Minimum direct gap, volume per atom and density of crystals that contain arsenic

Calculated values of minimum direct gap, volume per atom and density for 8 crystals that contain arsenic follow. Method: LDA. Program: CP2K 2026.2.

\begin{tabular}{lrrrr}
\hline
crystal & structure & minimum direct gap (eV) & volume per atom (Å³) & density (g/cm³) \\
\hline
As3N5 & Imm2 & 1.7 & 11.0 & 5.6 \\
Ga8As5P3 & Amm2 & 0.9 & 21.2 & 5.0 \\
Al2In5As5P2 & R3m & 0.2 & 25.3 & 5.0 \\
Al4Ga2Sb3As3 & Cm & 0.4 & 25.1 & 4.6 \\
Ga4AsP3 & I-42m & 1.4 & 20.3 & 4.6 \\
Al3Sb2As & Imm2 & 1.2 & 26.2 & 4.2 \\
Mg2AsBr & R-3m & 0.6 & 22.2 & 3.8 \\
Al2GaAsP2 & P3m1 & 1.5 & 20.7 & 3.5 \\
\hline
\end{tabular}

A larger minimum direct gap tends to go with a smaller volume per atom. Against this, Al3Sb2As has a larger minimum direct gap than Al4Ga2Sb3As3 (1.2 eV against 0.4 eV) but a larger volume per atom (26.2 Å³ against 25.1 Å³). The largest minimum direct gap belongs to As3N5 (1.7 eV), the smallest minimum direct gap to Al2In5As5P2 (0.2 eV).